# Calculated density, formation energy and volume per atom for crystals of three elements

Below you'll find 10 crystals of three elements with their density, formation energy and volume per atom. These are calculated values. The method was SevenNet-0, run in SevenNet.

| crystal | density (g/cm³) | formation energy (eV/atom) | volume per atom (Å³) |
|---|---|---|---|
| ZrSi3O8 (Pm) | 2.919 | −2.723 | 14.39 |
| K2AgF4 (Cmmm) | 3.199 | −2.007 | 19.43 |
| Y3AlO6 (Cmc2_1) | 4.824 | −3.461 | 13.41 |
| Ti4CN3 (R-3m) | 5.229 | −1.589 | 9.75 |
| Zr2NbO6 (Immm) | 6.170 | −2.960 | 11.10 |
| BaSnO3 (R-3c) | 6.876 | −2.228 | 14.69 |
| Pb2Sb2O7 (Fd-3m) | 7.999 | −1.348 | 14.53 |
| Ag2AuSn3 (P6_3/mmc) | 8.941 | −0.084 | 23.80 |
| Nb6GaPb (Pm-3) | 9.383 | −0.045 | 18.46 |
| YPtBi (half-Heusler) | 10.640 | −1.039 | 25.64 |

The density of YPtBi is the highest here, 10.640 g/cm³. The density of ZrSi3O8 is the lowest, 2.919 g/cm³. Crystals with a higher density mostly have a higher formation energy as well. It is a tendency, not a strict rule. Against this, Zr2NbO6 has a higher density than K2AgF4 (6.170 g/cm³ against 3.199 g/cm³). Its formation energy, −2.960 eV/atom, is lower than that of K2AgF4, −2.007 eV/atom.